Calculations with PBEsol in VASP gave lattice parameter a and effective electron mass for 9 crystals of space group I-42m that contain sulfur. The table collects the results.

| crystal | a (Å) | electron mass (mₑ) |
|---|---|---|
| Zn2InAgS4 | 5.5413 | 0.127 |
| Zn2GaAgS4 | 5.4949 | 0.154 |
| Zn2AlAgS4 | 5.4768 | 0.187 |
| Mg2InAgS4 | 5.7583 | 0.199 |
| ZrHf3S8 | 6.1354 | 0.226 |
| Na2CdSnS4 | 7.2720 | 0.246 |
| KMg2GaS4 | 6.4798 | 0.254 |
| LiMg2GaS4 | 5.6298 | 0.294 |
| Na2SrGeS4 | 7.1536 | 0.508 |

Of the crystals in the table, Na2CdSnS4 has the largest lattice parameter a, at 7.2720 Å. The smallest lattice parameter a belongs to Zn2AlAgS4, at 5.4768 Å. Where the effective electron mass is larger, the lattice parameter a is usually larger too. Compare Zn2AlAgS4 with Zn2InAgS4. The effective electron mass of Zn2AlAgS4 is larger: 0.187 mₑ against 0.127 mₑ. The lattice parameter a of Zn2AlAgS4 is smaller: 5.4768 Å against 5.5413 Å. The comparison of LiMg2GaS4 with ZrHf3S8 gives one more exception. The effective electron mass is 0.294 mₑ for LiMg2GaS4 and 0.226 mₑ for ZrHf3S8, so LiMg2GaS4 has the larger value. The lattice parameter a is 5.6298 Å for LiMg2GaS4 and 6.1354 Å for ZrHf3S8, which makes it smaller for LiMg2GaS4.